For 9 crystals of space group I-4, the table gives electronic permittivity and mean nearest-neighbour distance as calculated with r2SCAN+D3(BJ)-ATM in the unnamed code.

```
crystal    electronic relative permittivity  mean nearest-neighbour distance (Å)
AlGaAg2S4                               5.7                                 2.33
YV2AlO8                                 5.1                                 1.79
YV2GaO8                                 5.4                                 1.80
YV2InO8                                 5.0                                 1.82
MgCdSi2P4                               8.6                                 2.32
Zn2SiGeP4                              10.0                                 2.29
Al2GaInN4                               5.2                                 1.93
YScV2O8                                 5.1                                 1.81
AlGaSe5                                 9.0                                 2.45
```

- Of all entries, Zn2SiGeP4 has the highest electronic permittivity (10.0) and YV2InO8 the lowest (5.0).
- As a rule, where the electronic permittivity is higher, the mean nearest-neighbour distance is larger too.
- Exceptions exist. For YV2GaO8, the electronic permittivity is 5.4 and the mean nearest-neighbour distance 1.80 Å, for YV2InO8 they are 5.0 and 1.82 Å, so the electronic permittivity of YV2GaO8 is higher while its mean nearest-neighbour distance is smaller.
- The tendency also fails for Zn2SiGeP4 and AlGaAg2S4: with 10.0 against 5.7, Zn2SiGeP4 has a higher electronic permittivity, while its mean nearest-neighbour distance of 2.29 Å is smaller than AlGaAg2S4's 2.33 Å.